# Computed formation energy, density and mean nearest-neighbour distance for a set of crystals that contain cadmium

For 8 crystals that contain cadmium, the table reports formation energy, density and mean nearest-neighbour distance as obtained from calculations with MACE-MPA-0. These calculations were carried out in MACE 0.3.16. Unlike the other columns, the mean atomic mass comes from the formula alone.

```
crystal,structure,formation energy (eV/atom),density (g/cm³),mean atomic mass (u),mean nearest-neighbour distance (Å)
Cd2SeS,Pmn2_1,-0.637,4.947,84.0,2.6089
Mg2Cd2SiGeO8,Imm2,-2.133,5.225,35.9,1.8675
Zn2CdTe3,Cmc2_1,-0.494,5.413,104.3,2.7187
ZnCd2SnO4,Pmm2,-1.259,5.928,59.1,2.0974
ZnCd2HgTe4,Pm,-0.409,5.948,125.1,2.7866
Cd2TeSe,Amm2,-0.412,6.277,107.8,2.7676
CdHg3Te2S2,Cmm2,-0.238,6.745,129.2,2.6801
CdAuSn8,C222,0.001,7.702,125.9,2.9339
```

Crystals with a higher mean atomic mass tend to have a higher formation energy. A counterexample is found in CdHg3Te2S2 and CdAuSn8. With 129.2 u against 125.9 u, CdHg3Te2S2 has the higher mean atomic mass. With −0.238 eV/atom against 0.001 eV/atom, its formation energy is still lower than that of CdAuSn8. Whether every crystal listed here can be synthesised is not settled by such calculations. Some are known only from theory.